Using the unnamed code with HSE06, I obtained maximum gap near the Fermi level and maximum atomic spin moment for 11 point defects in crystals that contain zinc. These are listed in the table.

```
crystal	crystal structure	defect	max. gap near the Fermi level (eV)	max. spin moment of an atom (μB)
Zn2PN3	Cmc2_1	Se-doped, cell of 36 atoms	1.474	0.122
ZnCdSi2As4	I-4	Au-doped, cell of 64 atoms	1.000	0.144
ZnCdSi2P4	I-4	Au-doped, cell of 40 atoms	1.247	0.174
ZnN6	C2	N vacancy (site 8 of 8), cell of 41 atoms	2.450	0.203
KZn2BBr2O3	R32	As-doped, cell of 36 atoms	1.873	0.252
ZnGeN2	Pna2_1	Si-doped, cell of 32 atoms	1.287	0.256
ZnAl2O4	spinel	As-doped, cell of 28 atoms	1.843	0.284
MgZn6Te2Se5	R3m	Sb-doped, cell of 42 atoms	0.703	0.363
ZnAlNO	Pca2_1	C-doped, cell of 32 atoms	1.715	0.458
ZnCN2	I-42d	Ga-doped, cell of 32 atoms	1.940	0.648
ZnS	zinc blende	12.5% Rh	1.425	1.875
```

The largest maximum atomic spin moment in the table belongs to ZnS with 12.5% Rh (1.875 μB), the smallest to Se-doped Zn2PN3 (0.122 μB). I see no clear relation between the maximum gap near the Fermi level and the maximum atomic spin moment in this table.